Crystals of space group Pm: calculated mean nearest-neighbour distance and formation energy

Below we give the mean nearest-neighbour distance and formation energy for 8 crystals of space group Pm, as calculated with PBEsol in VASP. The mean atomic mass column reflects the composition only and is not a result of the calculations.

| crystal | mean nearest-neighbour distance (Å) | mean atomic mass (u) | formation energy (eV/atom) |
|---|---|---|---|
| NiPdIr2Si2Ge2 | 2.3983 | 93.87 | −0.50 |
| Hg2Pb6Se5S3 | 2.7368 | 133.46 | −0.42 |
| K6Au2Si3Ge5 | 2.7846 | 67.25 | −0.22 |
| Ta2W3MoB2P2 | 2.2706 | 109.29 | −0.41 |
| Hf2TiTaSi4 | 2.5182 | 87.27 | −0.77 |
| Ti3V2WSi2 | 2.5784 | 60.69 | −0.20 |
| MgZn2CdSe4 | 2.4813 | 72.92 | −0.76 |
| CsGeI2F | 2.6618 | 95.67 | −1.46 |

Across the table, the mean atomic mass gives no clear indication of the mean nearest-neighbour distance. With 2.7846 Å, K6Au2Si3Ge5 reaches the largest mean nearest-neighbour distance of the set. Ta2W3MoB2P2 marks the other end with 2.2706 Å.